### Mean nearest-neighbour distance and formation energy across crystals of space group Cmcm that contain magnesium

I ran 10 crystals of space group Cmcm that contain magnesium through UPET at the PET-OMAD-S level. The table gives their mean nearest-neighbour distance and formation energy.

```
crystal	mean nearest-neighbour distance (Å)	formation energy (eV/atom)
MgZn3Ag2	2.616	-0.04
MgZnAg	2.624	-0.01
MgHfH3	1.966	-0.24
MgTiH3	1.881	-0.25
Mg3SeS2	2.599	-1.39
MgAg2	2.824	-0.19
Mg2Cd	3.033	-0.09
Mg3VN3	1.951	-0.90
SrMg2	3.244	-0.03
NaMg2	3.185	0.08
```

There is a rough trend. A larger mean nearest-neighbour distance mostly comes with a higher formation energy. Mg3SeS2 and MgTiH3 go against this. Mg3SeS2 has the larger mean nearest-neighbour distance of the two (2.599 Å against 1.881 Å), but its formation energy is lower: -1.39 eV/atom against -0.25 eV/atom. The mean nearest-neighbour distance ranges from 1.881 Å for MgTiH3 to 3.244 Å for SrMg2.